Crystals of space group R3m: effective electron mass and mean nearest-neighbour distance

The effective electron mass and mean nearest-neighbour distance listed here for 12 crystals of space group R3m are calculated values. We obtained them with PBEsol in VASP. The column with the mean atomic mass was not calculated. It is simply worked out from the chemical formula.

| crystal | mean atomic mass (u) | electron mass (mₑ) | mean nearest-neighbour distance (Å) |
|---|---|---|---|
| GaB3SbN3 | 33.24 | 0.983 | 1.60 |
| AlGa6As7 | 69.27 | 0.034 | 2.45 |
| ScGaAsP | 55.14 | 0.543 | 2.44 |
| HfZnO2F2 | 52.31 | 0.487 | 2.11 |
| ZnTe | 96.49 | 0.084 | 2.63 |
| TaCu3SeS3 | 68.34 | 1.199 | 2.33 |
| Zn2Cd2SeS3 | 66.34 | 0.104 | 2.41 |
| Mg4Te3Se | 69.87 | 0.192 | 2.70 |
| Tl3AsO3 | 105.15 | 0.577 | 2.14 |
| SnSiO3 | 38.96 | 0.321 | 1.93 |
| CuTeCN | 54.29 | 0.670 | 1.57 |
| AgSbS2 | 73.44 | 0.159 | 2.53 |

The mean nearest-neighbour distance and the effective electron mass mostly move in opposite directions: a larger mean nearest-neighbour distance usually comes with a smaller effective electron mass. TaCu3SeS3 and SnSiO3 are an example where the tendency fails: the mean nearest-neighbour distance of TaCu3SeS3 is larger (2.33 Å against 1.93 Å), and still its effective electron mass, 1.199 mₑ, is larger than the 0.321 mₑ found for SnSiO3.

Compare Mg4Te3Se with AlGa6As7 as well: Mg4Te3Se has the larger mean nearest-neighbour distance of the two, 2.70 Å against 2.45 Å, and still its effective electron mass, 0.192 mₑ, is larger than the 0.034 mₑ found for AlGa6As7. Of the crystals listed, TaCu3SeS3 has the largest effective electron mass (1.199 mₑ) and AlGa6As7 the smallest (0.034 mₑ).